Table of ionisation energy, band gap and electron affinity for films with (0001) faces

Calculations with LDA in VASP yield the ionisation energy, band gap and electron affinity of 9 films with (0001) faces, which the table collects. All structures used here had first been relaxed with PBEsol.

```
crystal	crystal structure	film	ionisation energy (eV)	band gap (eV)	electron affinity (eV)
Rh2O3(0001)	R-3c	9.2 Å	5.3	0.38	4.94
CdSnO3(0001)	R-3	20.0 Å	6.8	1.36	5.40
Al2S3(0001)	R-3c	8.2 Å	7.2	2.29	4.89
Si3N4(0001)	P6_3/m	5.8 Å	6.5	2.30	4.18
Ti3Zn2O8(0001)	R-3m	4.7 Å	6.8	2.50	4.33
GeO2(0001)	P3_221	9.5 Å	8.6	3.39	5.17
Al2O3(0001)	P3_121	5.5 Å	7.2	3.41	3.75
LiNbO3(0001)	R-3	4.7 Å	7.0	4.04	2.92
Sc2O3(0001)	R-3c	7.1 Å	8.7	4.72	3.95
```

The ionisation energy and the band gap mostly rise together: crystals with a higher ionisation energy usually show a larger band gap. Compare Al2S3(0001) and Ti3Zn2O8(0001): the first has the higher ionisation energy, 7.2 eV against 6.8 eV, but its band gap is smaller, 2.29 eV against 2.50 eV. The comparison of GeO2(0001) with LiNbO3(0001) gives one more exception. The ionisation energy is higher for GeO2(0001) (8.6 eV) than for LiNbO3(0001) (7.0 eV), whereas GeO2(0001)'s band gap of 3.39 eV is smaller than the 4.04 eV found for LiNbO3(0001).